**Point defects in crystals that contain sulfur: maximum gap near the Fermi level, distance to the site's neighbours and change in volume per atom**

The table lists the maximum gap near the Fermi level, distance to the site's neighbours and change in volume per atom of 10 point defects in crystals that contain sulfur, calculated with rev-vdW-DF2 in VASP.

```
crystal    crystal structure                      defect  max. gap near the Fermi level (eV)  mean distance to neighbours (Å)  change in volume (%)
Sn2SeS3                   Cm                    8.33% Cl                               0.736                             2.78                   1.2
Mo4Te6SeS                 Pm                    16.7% Sb                               0.238                             2.75                  −2.0
W4Te2SeS5                 Cm                      25% Ta                               0.276                             2.49                   1.4
WMoSe3S                 P3m1  As-doped, cell of 24 atoms                               0.463                             2.54                   0.0
Bi2S3                   R-3m                    8.33% Sb                               0.295                             3.02                   1.2
Sc2Ge2S5               P-3m1  As-doped, cell of 36 atoms                               0.907                             2.71                  −0.1
WSeS                      Pm                    12.5% Cl                               0.670                             2.54                   0.0
Se5S                      P1                       4% Sb                               0.412                             2.68                   0.1
Ga2SeS                   R3m   P-doped, cell of 28 atoms                               0.665                             2.35                  −1.0
TiS3                  P2_1/m  Sc-doped, cell of 32 atoms                               0.283                             2.62                   1.3
```

Of these, As-doped Sc2Ge2S5 has the largest maximum gap near the Fermi level (0.907 eV) and Mo4Te6SeS with 16.7% Sb the smallest maximum gap near the Fermi level (0.238 eV). Across this table, change in volume per atom and maximum gap near the Fermi level vary without a clear connection.